## Table of density, formation energy and band gap for crystals of four elements

The table below lists the density, formation energy and band gap of 11 crystals of four elements, all calculated with PBEsol in VASP.

```
crystal            density (g/cm³)  formation energy (eV/atom)  band gap (eV)
SiGeSn2Te8 (Imm2)             6.03                        0.10          0.000
Nb2Ge2BiSb (P4mm)             9.50                       −0.30          0.000
SnPb5Se3S3 (C2/m)             7.72                       −0.52          0.000
Ga3In3As4N2 (Pm)              5.91                       −0.09          0.000
AlSbAsP (Pmn2_1)              4.30                       −0.05          0.000
Y2Sc2InN5 (I4mm)              5.87                       −1.49          0.215
Cd5PbSe4S2 (Cm)               5.58                       −0.51          0.694
AlGaCu2S4 (I-42m)             4.02                       −0.72          0.917
Al2GaInS6 (Pm)                3.14                       −0.80          1.427
KYTi2O6 (P4/mmm)              4.65                       −3.11          1.599
NaMgHI2 (P2/m)                3.92                       −0.89          2.281
```

A higher formation energy usually goes together with a smaller band gap in this table. A case that does not fit is that of AlGaCu2S4 and Y2Sc2InN5. The formation energy is −0.72 eV/atom for AlGaCu2S4 and −1.49 eV/atom for Y2Sc2InN5, and the band gap is 0.917 eV and 0.215 eV, so the crystal with the higher formation energy here has the larger band gap.